### Maximum atomic spin moment, mean nearest-neighbour distance and density of crystals of three elements

For 9 crystals of three elements, maximum atomic spin moment, mean nearest-neighbour distance and density were calculated with r2SCAN using VASP. The results are tabulated below. The mean atomic mass is not a calculated result but follows from the formula.

| crystal | structure | mean atomic mass (u) | max. spin moment of an atom (μB) | mean nearest-neighbour distance (Å) | density (g/cm³) |
|---|---|---|---|---|---|
| Fe3Co2Pt | P-3m1 | 80 | 3.130 | 2.456 | 10.71 |
| TmNiSb | half-Heusler | 116 | 1.653 | 2.728 | 9.28 |
| Fe3RhN | Pm-3m | 57 | 2.915 | 2.080 | 8.33 |
| ZrVN2 | P4/mmm | 43 | 1.905 | 2.218 | 6.46 |
| CsMoF3 | cubic perovskite | 57 | 3.451 | 2.437 | 5.20 |
| TiCoO3 | R-3 | 31 | 2.659 | 1.910 | 5.03 |
| RbFeF3 | cubic perovskite | 40 | 3.666 | 2.248 | 4.60 |
| CrNiO4 | Cmcm | 29 | 1.585 | 1.713 | 4.26 |
| VPO4 | Cmcm | 24 | 1.888 | 1.599 | 3.76 |

- Crystals with a higher density mostly have a higher mean atomic mass.
- Fe3Co2Pt departs from this. Its density is higher than that of TmNiSb (10.71 g/cm³ against 9.28 g/cm³), yet its mean atomic mass is lower (80 u against 116 u).
- Although its atoms are heavier, TmNiSb is the less dense of the two because they take up more room, 20.83 Å³ per atom against 12.42 Å³ for Fe3Co2Pt.
- The highest density is found for Fe3Co2Pt and the lowest density for VPO4, at 10.71 g/cm³ and 3.76 g/cm³.